A table of 18 crystals of space group C222 is given below, with the mean nearest-neighbour distance, density, minimum optical phonon frequency and bulk modulus of each. These quantities were computed with MACE-MPA-0, and MACE was used for the calculations.

| crystal | mean nearest-neighbour distance (Å) | density (g/cm³) | min. optical phonon at Γ (cm⁻¹) | bulk modulus (GPa) |
|---|---|---|---|---|
| Ti2NbO6 | 1.8543 | 2.420 | 22.6 | 67 |
| Al8Cu3Ru | 2.5469 | 4.641 | 73.4 | 119 |
| Nb2MnSi6 | 2.5220 | 5.469 | 143.9 | 185 |
| Ti2NbSi4Ge2 | 2.5550 | 5.570 | 145.2 | 174 |
| Ti2MoSi4Ge2 | 2.5605 | 5.716 | 150.8 | 171 |
| Al8Cu2PtRh | 2.5682 | 5.753 | 69.4 | 140 |
| Ge3Sn9O16 | 2.0080 | 5.809 | 51.2 | 61 |
| Al8CoNiIr2 | 2.5013 | 6.549 | 51.9 | 76 |
| Al8NiAgIr2 | 2.5446 | 6.742 | 53.3 | 134 |
| WMo2Si6 | 2.5441 | 7.473 | 138.8 | 283 |
| CoCuSn8 | 2.7074 | 7.580 | 39.9 | 56 |
| In8AgAu | 2.8864 | 7.886 | 29.2 | 40 |
| NiAuSn8 | 2.7521 | 8.099 | 34.1 | 54 |
| Ta4Al11Pt | 2.6621 | 8.177 | 56.7 | 173 |
| AuPdSn8 | 2.8376 | 8.194 | 27.6 | 52 |
| MnFe2Ni5 | 2.4929 | 8.331 | 119.9 | 170 |
| Ta2WMoSi8 | 2.5570 | 8.642 | 95.2 | 253 |
| AgAuBi8 | 3.0206 | 10.775 | 15.0 | 50 |

The lowest minimum optical phonon frequency in this set, 15.0 cm⁻¹, belongs to AgAuBi8, and the highest minimum optical phonon frequency, 150.8 cm⁻¹, belongs to Ti2MoSi4Ge2. As a rule, crystals with a higher minimum optical phonon frequency are seen to have a higher bulk modulus as well, although there are exceptions. Not all crystals follow the trend, as Ti2MoSi4Ge2 and Ta2WMoSi8 show. The minimum optical phonon frequency is higher for Ti2MoSi4Ge2 (150.8 cm⁻¹ versus 95.2 cm⁻¹), but the bulk modulus of Ti2MoSi4Ge2, 171 GPa, is lower than that of Ta2WMoSi8, 253 GPa. For the 5 crystals that contain silicon, the minimum optical phonon frequency averages 134.8 cm⁻¹. The remaining crystals average 49.6 cm⁻¹.